### Calculated maximum shift of a host atom and gap between filled and empty levels of point defects in crystals that contain hafnium

All values in the table were calculated with PBEsol in Quantum ESPRESSO and give the maximum shift of a host atom and gap between filled and empty levels of 8 point defects in crystals that contain hafnium.

| crystal | crystal structure | defect | max. shift of a host atom (Å) | gap between filled and empty levels (eV) |
|---|---|---|---|---|
| ZrHf3O8 | I-42m | Hf interstitial, cell of 25 atoms | 2.42 | 0.807 |
| HfO2 | P4_2/nmc | O vacancy, −3% biaxial strain in the (001) plane, cell of 23 atoms | 0.08 | 1.413 |
| ZrHfO4 | I4_1/a | Zr-on-Hf antisite, cell of 24 atoms | 0.02 | 4.208 |
| HfSi4GeN8 | I-4 | Ge interstitial, cell of 29 atoms | 1.19 | 0.458 |
| Hf3N4 | I-43d | Li interstitial, cell of 29 atoms | 0.18 | 0.000 |
| HfSiSn2O8 | Immm | Hf-on-Sn antisite, cell of 24 atoms | 0.03 | 2.334 |
| Hf2TiS6 | – | Hf-on-Ti antisite, sheet, cell of 36 atoms | 0.09 | 0.649 |
| Hf4Ti2SiGeO16 | P-4m2 | Ti-on-Hf antisite (site 1 of 3), cell of 24 atoms | 0.05 | 2.439 |

Crystals with a larger maximum shift of a host atom tend to have a smaller gap between filled and empty levels. Against this tendency, the Hf interstitial in ZrHf3O8 has a larger maximum shift of a host atom than the Li interstitial in Hf3N4 (2.42 Å and 0.18 Å) and still a larger gap between filled and empty levels (0.807 eV and 0.000 eV).